The data cover 10 crystals of three elements. Their mean nearest-neighbour distance and density of states near the Fermi level were computed in VASP 6.6.1 at the PW91 level. The mean atomic mass follows directly from the formula of each crystal.

| crystal | structure | mean nearest-neighbour distance (Å) | DOS within 0.2 eV of the Fermi level (states/eV per atom) | mean atomic mass (u) |
|---|---|---|---|---|
| TiWC | I-4m2 | 2.0586 | 0.6 | 81.2 |
| MgNi3C | Pm-3m | 2.0688 | 0.9 | 42.5 |
| ZrTi3N4 | Pm-3m | 2.1799 | 0.4 | 36.4 |
| HfTiN2 | P4/mmm | 2.2084 | 0.4 | 63.6 |
| V2InC | P6_3/mmc | 2.2615 | 0.7 | 57.2 |
| ZrPdSi2 | Pmc2_1 | 2.5866 | 0.5 | 63.5 |
| WBiAs | Pmn2_1 | 2.6197 | 0.5 | 155.9 |
| TaRu3W4 | P4/mmm | 2.7275 | 0.9 | 152.4 |
| GaInAs2 | P4/mmm | 2.8211 | 0.4 | 83.6 |
| ZrWMo | Imma | 2.8481 | 0.5 | 123.7 |

In most cases, the crystal with the larger mean nearest-neighbour distance also has the higher mean atomic mass. Some pairs break this pattern. V2InC and TiWC form an exception. The mean nearest-neighbour distance of V2InC is 2.2615 Å, against 2.0586 Å for TiWC. The mean atomic mass of V2InC is 57.2 u, which is lower than the 81.2 u of TiWC.